Below are 12 crystals of two elements. Their Fermi velocity and density were calculated with PBEsol. The program was the unnamed code.

| crystal | mean Fermi velocity (×10⁵ m/s) | density (g/cm³) |
|---|---|---|
| GdPt3 (Cu3Au type) | 4.16 | 18.15 |
| NiCu3 (P-6m2) | 5.46 | 9.38 |
| GeC (rock salt) | 6.99 | 6.89 |
| ZrAl (Cmcm) | 3.93 | 5.11 |
| NbN (NiAs type) | 4.76 | 8.51 |
| CuPt3 (I4/mmm) | 2.61 | 18.95 |
| Al2Co (antifluorite) | 5.67 | 4.26 |
| Pt2W (Immm) | 5.71 | 21.23 |
| NiCu (CsCl type) | 1.91 | 9.37 |
| NiSi (P6_3/mmc) | 6.94 | 4.82 |
| RuMo2 (CdI2 type) | 4.03 | 10.98 |
| InAu3 (I4/mmm) | 10.89 | 16.37 |

In this table the density and the Fermi velocity show no clear relation. The mean density is 19.44 g/cm³ for the 3 crystals that contain platinum. It is 8.41 g/cm³ for the others.